The table below lists the elastic constant C33 and density of 10 crystals of space group P4/mmm, calculated with MACE-MPA-0 in MACE.

| crystal | C33 (GPa) | density (g/cm³) |
|---|---|---|
| Ba2YNbO6 | 221.39 | 5.778 |
| GaRh5P | 322.10 | 10.256 |
| La3Al2RuO9 | 323.87 | 6.827 |
| Ca2ZrHfO6 | 339.60 | 5.247 |
| Ti4Au3Ir | 159.38 | 12.114 |
| ScBN2 | 372.09 | 3.769 |
| Li5HfAs2N | 212.34 | 4.746 |
| Sc6ZnInC2 | 187.75 | 4.294 |
| TaNbRu2 | 360.61 | 12.178 |
| ZrCrCN | 419.87 | 6.588 |

The highest density in the table belongs to TaNbRu2, at 12.178 g/cm³, while the lowest is that of ScBN2, at 3.769 g/cm³. The density does not appear to follow the elastic constant C33 in any consistent way across this set of crystals. The mean density is 5.034 g/cm³ for the 3 crystals that contain nitrogen and 8.099 g/cm³ for those that do not. GaRh5P and La3Al2RuO9 have nearly the same elastic constant C33 (322.10 GPa and 323.87 GPa), yet their density differs clearly (10.256 g/cm³ against 6.827 g/cm³).

Whether each of these crystals can actually be prepared is not determined by calculations of this type, and several exist only on paper.